## The band gaps of crystals of space group Cm

Calculations with r2SCAN+rVV10 in the unnamed plane-wave code yield the band gaps for 7 crystals of space group Cm. These values make up the table. The calculations start from structures relaxed with another method, PBE+D3(BJ). The formula alone fixes the mean atomic mass listed in the table.

| crystal | band gap (eV) | mean atomic mass (u) |
|---|---|---|
| VWMo2SO7 | 0.00 | 47.6 |
| VWMo2SeO7 | 0.00 | 51.5 |
| VWMo2TeO7 | 0.00 | 55.5 |
| MgSn5O6 | 0.94 | 59.5 |
| Sn4Se3S5 | 0.90 | 72.7 |
| In6Se5S | 0.76 | 93.0 |
| W4Te3Se5 | 0.91 | 126.1 |

The band gap hardly separates Sn4Se3S5 (0.90 eV) from W4Te3Se5 (0.91 eV). The mean atomic mass does, with 72.7 u against 126.1 u. The band gap and the mean atomic mass mostly rise together in this table. One exception is MgSn5O6. Its band gap of 0.94 eV exceeds the 0.76 eV of In6Se5S, but its mean atomic mass (59.5 u) is lower than that of In6Se5S (93.0 u). The 3 crystals that contain molybdenum have a mean band gap of 0.00 eV. The others average 0.88 eV.